This table gives the band gap and formation energy of 10 crystals that contain scandium. The values are results of calculations with LDA in VASP 6.6.1.

```json
[
  {"crystal": "LaYSc2O6", "structure": "Cm", "band gap (eV)": 3.17, "formation energy (eV/atom)": -3.849},
  {"crystal": "ScAlGa2O6", "structure": "Cm", "band gap (eV)": 3.45, "formation energy (eV/atom)": -2.947},
  {"crystal": "Sc2BrNF2", "structure": "P-6m2", "band gap (eV)": 1.63, "formation energy (eV/atom)": -2.837},
  {"crystal": "ScInO3", "structure": "P3m1", "band gap (eV)": 2.32, "formation energy (eV/atom)": -2.830},
  {"crystal": "ScAlGaInO6", "structure": "Cm", "band gap (eV)": 2.56, "formation energy (eV/atom)": -2.787},
  {"crystal": "ScTaSn2O6", "structure": "P4/mmm", "band gap (eV)": 1.47, "formation energy (eV/atom)": -2.587},
  {"crystal": "Sc3TiN4", "structure": "Pm-3m", "band gap (eV)": 0.00, "formation energy (eV/atom)": -2.282},
  {"crystal": "Y2Sc5N7", "structure": "R-3m", "band gap (eV)": 0.00, "formation energy (eV/atom)": -2.213},
  {"crystal": "MgSc2S4", "structure": "spinel", "band gap (eV)": 1.33, "formation energy (eV/atom)": -1.929},
  {"crystal": "Sc2AlInN4", "structure": "Pmm2", "band gap (eV)": 1.12, "formation energy (eV/atom)": -1.447}
]
```

- The formation energy spans a range from -3.849 eV/atom for LaYSc2O6 to -1.447 eV/atom for Sc2AlInN4.
- Crystals with a higher formation energy tend to have a smaller band gap. The rule is not strict.
- ScAlGaInO6 is an exception. Its formation energy is higher than that of Sc2BrNF2 (-2.787 eV/atom against -2.837 eV/atom). Yet its band gap, 2.56 eV, is larger than that of Sc2BrNF2, 1.63 eV.
- Consider the 5 crystals that contain oxygen. Their mean formation energy is -3.000 eV/atom. The remaining crystals average -2.142 eV/atom.